We calculated shear modulus and longitudinal speed of sound for 7 crystals that contain mercury with PET-OMAD-S. UPET 0.3.1 was used for all runs. The results are listed below.

```
crystal      structure  shear modulus (GPa)  longitudinal speed of sound (km/s)
La2Hg3Pt3         Amm2                   25                               2.919
HgSnSe2         P4/mmm                   20                               3.317
CdHgAs2P2           C2                   20                               3.351
HgSn2Pb3Te6       C2/m                   18                               2.913
HgPbTeS           Pmm2                   16                               2.559
Hg2BiSbAs2          Pm                   11                               2.046
Rb2HgSnTe4       I-42m                    9                               2.157
```

CdHgAs2P2 has the highest longitudinal speed of sound in the table, at 3.351 km/s. Hg2BiSbAs2 has the lowest, at 2.046 km/s. A higher shear modulus tends to go with a higher longitudinal speed of sound. This is a tendency, not a strict rule. An exception: La2Hg3Pt3 has a higher shear modulus than CdHgAs2P2 (25 GPa against 20 GPa), yet its longitudinal speed of sound of 2.919 km/s is lower than the 3.351 km/s of CdHgAs2P2.